A data brief on crystals with the wurtzite structure: band gaps

For 7 crystals with the wurtzite structure, the band gaps were calculated with optB88-vdW, using CP2K 2026.2, and are listed in the table. The crystal structures had been relaxed with PBEsol before these calculations. The column for mean atomic mass needs no calculation, since the formula determines it.

| crystal | mean atomic mass (u) | band gap (eV) |
|---|---|---|
| AlP | 28.98 | 2.10 |
| SiC | 20.05 | 2.54 |
| NbN | 53.46 | 0.00 |
| AlN | 20.49 | 4.43 |
| SiGe | 50.36 | 0.54 |
| AlAs | 50.95 | 1.87 |
| SnC | 65.36 | 1.69 |

On the whole, the mean atomic mass and the band gap move in opposite directions: a higher mean atomic mass mostly goes with a smaller band gap. For AlN and SiC, the relation is reversed. The mean atomic mass of AlN is higher (20.49 u against 20.05 u), but its band gap is larger (4.43 eV against 2.54 eV). The band gap ranges from 0.00 eV for NbN to 4.43 eV for AlN.